The band gap and energy above the bulk of 20 sheets that contain sulfur were calculated with PBE+D3(BJ), using Quantum ESPRESSO, and are collected in the table.

```
crystal                 form  band gap (eV)  energy above the bulk (J/m²)
AuSbS2          single layer          0.000                         0.604
Sb2Te2S             3 layers          0.000                         0.599
Bi2TeSeS            2 layers          0.503                         0.460
Bi4Te4SeS           2 layers          0.553                         0.434
Sn2Pb2Se3S3         2 layers          0.000                         0.416
Bi2Se2S             2 layers          0.541                         0.401
InBi2SbS6           2 layers          1.013                         0.400
Bi2Sb2Se3S3     single layer          0.780                         0.396
GeSeS               3 layers          0.000                         0.394
SnTeS               4 layers          0.000                         0.374
Sn3Se5S         single layer          0.858                         0.360
Cu2TeSe2S2      single layer          0.204                         0.357
AgSO3F              2 layers          2.198                         0.344
GeSnS4              2 layers          0.861                         0.341
GeSn3S8             2 layers          1.135                         0.340
ZnPS3               3 layers          2.098                         0.337
In2S3               3 layers          0.691                         0.323
GeS2            single layer          1.443                         0.312
SiS2            single layer          3.276                         0.252
Al2Cu2Bi2S3Cl8      2 layers          1.271                         0.241
```

Where the energy above the bulk is higher, the band gap is mostly smaller. Compare Bi4Te4SeS with SnTeS: the energy above the bulk is 0.434 J/m² and 0.374 J/m² respectively, so Bi4Te4SeS has the higher energy above the bulk, yet its band gap is larger (0.553 eV against 0.000 eV). Splitting the table, the 5 crystals that contain tellurium average 0.252 eV in band gap, while the others average 1.078 eV.